For this exercise I calculated the densities of states near the Fermi level of 14 crystals of two elements with PBEsol+SOC, running GPAW, and collected the results in the table below. For the structures themselves I relied on a prior relaxation with r2SCAN. The mean atomic mass in the table is not a result of the calculations. It follows from the formula alone.

```
crystal  structure  mean atomic mass (u)  DOS within 0.2 eV of the Fermi level (states/eV per atom)
Zr2Rh       I4/mcm                  95.1                                                      1.376
PtRu       WC type                 148.1                                                      1.357
Ti2Ir       I4/mcm                  96.0                                                      1.344
PtIr7         Cmmm                 192.6                                                      1.053
AlAs     rock salt                  51.0                                                      0.393
Cu3Pt         C2/m                  96.4                                                      0.391
AlCu2       P4/nmm                  51.4                                                      0.374
Pd3Se2         R32                  95.4                                                      0.371
Cu2Sn       P4/nmm                  81.9                                                      0.325
Ag3Pt     P6_3/mmc                 129.7                                                      0.325
Ag3Au     P6_3/mmc                 130.1                                                      0.306
Ag3Sb         Pmm2                 111.3                                                      0.292
Ag3Pd     P6_3/mmc                 107.5                                                      0.291
CaIn2     P6_3/mmc                  89.9                                                      0.173
```

Among these crystals, knowing the density of states near the Fermi level tells me little about the mean atomic mass. A mean density of states near the Fermi level of 0.303 states/eV per atom holds for the 4 crystals that contain silver, and one of 0.716 states/eV per atom for all others. The highest density of states near the Fermi level in the table belongs to Zr2Rh (1.376 states/eV per atom), the lowest to CaIn2 (0.173 states/eV per atom).